## Crystals of space group P3m1 compared by density, bulk modulus and elastic constant C13

For 13 crystals of space group P3m1, the density, bulk modulus and elastic constant C13 below were calculated with PET-MAD-S 1.6 in UPET.

| crystal | density (g/cm³) | bulk modulus (GPa) | C13 (GPa) |
|---|---|---|---|
| AlGa3In2N6 | 6.06 | 173.44 | 97.4 |
| YAl3In2N6 | 6.24 | 210.91 | 80.8 |
| Hf3TiAl2C2 | 8.71 | 132.19 | 65.4 |
| BeCd3SeS3 | 4.64 | 59.87 | 45.1 |
| Cd4TeSeS2 | 5.25 | 50.21 | 36.6 |
| Zn3CdSe4 | 5.36 | 56.43 | 34.5 |
| GaInBiP | 6.13 | 44.93 | 33.5 |
| Ge4SnPb3 | 6.81 | 46.90 | 26.2 |
| MgBeHg2Te4 | 6.16 | 40.69 | 26.0 |
| GeSn2Pb | 6.38 | 42.43 | 25.6 |
| AlGaIn2Sb4 | 5.27 | 46.01 | 23.6 |
| LiCuIBr | 4.33 | 30.04 | 19.8 |
| CsKHfF6 | 4.83 | 25.88 | 17.0 |

Where the bulk modulus is higher, the elastic constant C13 tends to be higher as well. Compare AlGaIn2Sb4 and MgBeHg2Te4: AlGaIn2Sb4 has the higher bulk modulus (46.01 GPa, 40.69 GPa), but the lower elastic constant C13 (23.6 GPa, 26.0 GPa).